Films that contain oxygen: minimum direct gap, surface energy and electron affinity

For 11 films that contain oxygen, minimum direct gap, surface energy and electron affinity were computed with VASP at the PBE level and are collected below.

```
crystal          crystal structure    film  minimum direct gap (eV)  surface energy (J/m²)  electron affinity (eV)
TiO2(001)                     C2/m  12.7 Å                    2.786                  0.390                    4.43
HfTiO4(100)                   Pmma   7.8 Å                    2.783                  0.717                    4.40
Ba2ZnMoO6(110)               Fm-3m   8.7 Å                    1.619                  0.719                    3.79
HfWO4(100)                    P2_1   5.0 Å                    0.582                  0.834                    4.45
SiO2(10-10)                    R32   9.3 Å                    3.768                  1.127                    4.13
MgAlInO4(11-20)                R3m   5.0 Å                    1.625                  1.188                    3.97
ScInO3(11-20)                  R3c  10.9 Å                    1.974                  1.249                    4.59
ZrTiN2O(010)                    Cc  10.8 Å                    1.621                  1.252                    4.13
Y2O3(0001)                    R-3c  10.1 Å                    2.434                  1.366                    1.23
SiGeO4(010)                     Cc  13.3 Å                    1.326                  1.509                    5.46
MgO(110)                 rock salt   9.0 Å                    2.008                  2.163                    2.66
```

With 2.163 J/m², the surface energy of MgO(110) is the highest in the set. At the other end, TiO2(001) has 0.390 J/m². In this set, minimum direct gap and surface energy appear unrelated. On average, surface energy is 0.786 J/m² for the 3 crystals that contain titanium and 1.269 J/m² for the rest.